# Crystals of space group C2/m: volume per atom, formation energy and density

I ran PBE calculations in GPAW 26.7.0 on 14 crystals of space group C2/m, and the table below collects their volume per atom, formation energy and density. The mean atomic mass is not a calculated result. It follows directly from the formula.

```
crystal     volume per atom (Å³)  mean atomic mass (u)  formation energy (eV/atom)  density (g/cm³)
Co4Ir                     11.812                  85.6                       0.050             12.0
Sr2TaInO6                 13.830                  56.7                      -2.659              6.8
Sc2NbCoO6                 12.217                  33.8                      -2.569              4.6
HfTa2W4N7                 10.911                  98.1                      -0.494             14.9
NaTi2BiO6                 15.731                  42.4                      -2.387              4.5
Sr2ZrHfO6                 14.084                  54.1                      -3.313              6.4
TaNbP2                    16.628                  84.0                      -0.590              8.4
Zr3Hf2Se10                22.245                  94.7                      -1.026              7.1
Ge5Pb                     26.683                  95.1                       0.147              5.9
Cs4TlF5                   27.440                  83.1                      -2.434              5.0
Ca4SeCI2                  28.046                  63.1                      -1.156              3.7
Ca6MgAu                   34.825                  57.7                      -0.172              2.8
Pt2IrTe6                  25.499                 149.8                      -0.377              9.8
Mg3BiSb                   27.463                  80.7                      -0.300              4.9
```

I see a tendency for a higher density to go with a higher mean atomic mass. It is not without exceptions. Sr2TaInO6 and Cs4TlF5 do not fit the tendency. With 6.8 g/cm³ against 5.0 g/cm³, Sr2TaInO6 has the higher density, while its mean atomic mass of 56.7 u is lower than the 83.1 u of Cs4TlF5. Although its atoms are heavier, Cs4TlF5 is less dense than Sr2TaInO6 because they take up more room: 27.440 Å³ per atom against 13.830 Å³. Density is mean atomic mass over volume per atom, so this accounts for the difference.